The table lists the calculated defect formation energy, maximum shift of a host atom and maximum gap near the Fermi level of 11 point defects in crystals that contain antimony, obtained at the r2SCAN+D3(BJ) level with VASP 6.6.1.

| crystal | crystal structure | defect | defect formation energy (eV) | max. shift of a host atom (Å) | max. gap near the Fermi level (eV) |
|---|---|---|---|---|---|
| BiSb5Te5S4 | Cm | Sb vacancy (site 4 of 5), cell of 29 atoms | 1.849 | 0.67 | 0.4 |
| Sb2Se3 | Pnma | Se vacancy (2-fold site), cell of 39 atoms | 1.369 | 0.19 | 0.4 |
| SbSeI | Pnma | I interstitial, cell of 25 atoms | 2.331 | 1.65 | 0.5 |
| ScSb3Te2Se4 | R3m | H interstitial, cell of 31 atoms | 1.139 | 0.21 | 0.7 |
| Bi2Sb2Te3S3 | R3m | Bi vacancy (next to 6 S), cell of 29 atoms | 2.564 | 0.98 | 0.2 |
| Bi2Sb2Te5Se | Pm | Bi-on-Sb antisite (next to 1 Se and 5 Te), cell of 30 atoms | −0.322 | 0.09 | 0.6 |
| Sb2Te3 | R-3m | Te interstitial, cell of 36 atoms | 2.246 | 1.53 | 0.3 |
| BiSbTe2Se | P2/m | Sb vacancy, cell of 29 atoms | 2.311 | 0.25 | 0.7 |
| Sb2Te2Se | Cm | O interstitial, cell of 31 atoms | −0.846 | 0.56 | 0.4 |
| BiSbTeSe2 | R3m | Sb-on-Te antisite, cell of 35 atoms | 1.170 | 0.15 | 0.8 |
| SbOF | Pnma | H interstitial, cell of 25 atoms | 1.552 | 1.31 | 2.1 |

Crystals with a higher defect formation energy mostly had a larger maximum shift of a host atom as well. One exception was the Se vacancy in Sb2Se3 compared with the O interstitial in Sb2Te2Se. Its defect formation energy was higher, at 1.369 eV versus −0.846 eV, but its maximum shift of a host atom, at 0.19 Å, was smaller than the 0.56 Å of the O interstitial in Sb2Te2Se. The comparison of the Sb vacancy in BiSbTe2Se with the H interstitial in SbOF turned up a further case. The defect formation energy of the Sb vacancy in BiSbTe2Se was higher (2.311 eV versus 1.552 eV), and yet the maximum shift of a host atom of the Sb vacancy in BiSbTe2Se was smaller (0.25 Å versus 1.31 Å). Each defect carried no charge, and its energy was counted relative to the pure elements with which atoms were exchanged.